**Calculated minimum direct gaps for crystals that contain hydrogen**

We calculated the minimum direct gaps of 8 crystals that contain hydrogen. The method was r2SCAN+D3(BJ). The program was GPAW 26.7.0. The results are collected in the table below. Before these calculations, the structures were relaxed. The method used for that step was PBE. The mean atomic mass is not a calculated result. It follows directly from the chemical formula.

| crystal | structure | minimum direct gap (eV) | mean atomic mass (u) |
|---|---|---|---|
| NaHO | P2_1/m | 3.5 | 13 |
| Li4AsH | I4_1/a | 1.7 | 17 |
| KNaH2S2 | Pm | 3.5 | 21 |
| AlH3 | R-3c | 2.9 | 8 |
| Li4HN | I4_1/a | 2.8 | 7 |
| Li4PH | I4_1/a | 2.0 | 10 |
| KNaTe2H2 | Pm | 2.7 | 53 |
| Na2HCl | R-3m | 4.6 | 21 |

Sorting the crystals by minimum direct gap does not sort them by mean atomic mass. No clear link between the two appears here. Let us start with the minimum direct gap. Na2HCl has the largest minimum direct gap in the table, at 4.6 eV. Li4AsH has the smallest, at 1.7 eV. Some crystals contain lithium. There are 3 of them. On average, their minimum direct gap is 2.2 eV. For the others, the average is 3.4 eV.